All entries in the table below, the mean nearest-neighbour distance and minimum direct gap of 11 crystals that contain silicon, are results of calculations with rSCAN performed in VASP.

| crystal | mean nearest-neighbour distance (Å) | minimum direct gap (eV) |
|---|---|---|
| SiO2 (P3_221) | 1.61 | 6.87 |
| Si2GeO6 (C222) | 1.62 | 5.33 |
| TiSi2O6 (C222) | 1.63 | 4.67 |
| Si2SnO6 (C222) | 1.64 | 4.02 |
| Si3Ge2SnN8 (C2) | 1.77 | 2.98 |
| ZnSiN2 (P3m1) | 1.77 | 1.21 |
| MgSiO3 (R3c) | 1.80 | 6.52 |
| Si2GeSnO8 (Immm) | 1.82 | 3.30 |
| SiSnC2 (P-4m2) | 1.98 | 2.36 |
| SiGe (wurtzite) | 2.40 | 0.76 |
| SiGe7 (Cm) | 2.43 | 0.52 |

The mean nearest-neighbour distance is largest for SiGe7 (2.43 Å) and smallest for SiO2 (1.61 Å). There is a general tendency for the mean nearest-neighbour distance to be smaller where the minimum direct gap is larger. Compare MgSiO3 with Si2SnO6. Although MgSiO3 has the larger minimum direct gap (6.52 eV versus 4.02 eV), its mean nearest-neighbour distance of 1.80 Å is larger than that of Si2SnO6, which is 1.64 Å.